### A comparison of band gap and volume per atom across crystals that contain iodine

The table below lists the band gap and volume per atom of 8 crystals that contain iodine, all calculated with r2SCAN in VASP.

```
crystal             band gap (eV)  volume per atom (Å³)
AgI (zinc blende)           1.791                 35.45
NaLi3I4 (Pm-3m)             4.916                 28.98
CsAg2IBrCl (Pmmn)           2.663                 35.91
CsMnI3 (P6_3/mmc)           2.814                 41.30
Li2ICl (P4/mmm)             5.243                 22.25
Li8ICl7 (Fm-3m)             5.853                 17.89
Cs2GaAuI6 (P4/mmm)          0.000                 39.55
Pb3IF5 (Cmc2_1)             3.491                 20.28
```

- The volume per atom and the band gap broadly move in opposite directions: where the volume per atom is larger, the band gap is usually smaller.
- Not every pair follows this pattern. Although CsMnI3 has a larger volume per atom than AgI, 41.30 Å³ versus 35.45 Å³, its band gap of 2.814 eV is larger than that of AgI, which is 1.791 eV.
- The mean volume per atom is 38.92 Å³ among the 3 crystals that contain caesium and 24.97 Å³ among the remaining ones.